## The band gap, density and mean nearest-neighbour distance of crystals of space group P-3m1 that contain arsenic

The table below lists the band gap, density and mean nearest-neighbour distance of 8 crystals of space group P-3m1 that contain arsenic. All values were calculated with PBE in CP2K 2026.2.

\begin{tabular}{lrrr}
\hline
crystal & band gap (eV) & density (g/cm³) & mean nearest-neighbour distance (Å) \\
\hline
CaMg2As2 & 1.451 & 3.28 & 2.7661 \\
LaAl2As2 & 0.000 & 4.91 & 2.6527 \\
SrZn2As2 & 0.234 & 5.27 & 2.6933 \\
CaCd2As2 & 0.166 & 5.50 & 2.8176 \\
BaCd2As2 & 0.159 & 5.91 & 2.9074 \\
CoNiAs2 & 0.000 & 7.76 & 2.4303 \\
BaSrPt2As2 & 0.000 & 8.22 & 2.8179 \\
CoAuAs2 & 0.000 & 9.81 & 2.4980 \\
\hline
\end{tabular}

On the whole, the crystals with the larger band gap are those with the lower density. The tendency does not hold for BaCd2As2 and LaAl2As2. Although the band gap is larger for BaCd2As2, at 0.159 eV compared with 0.000 eV, its density of 5.91 g/cm³ is higher than the 4.91 g/cm³ of LaAl2As2. Measured band gaps are usually larger than those calculated with PBE.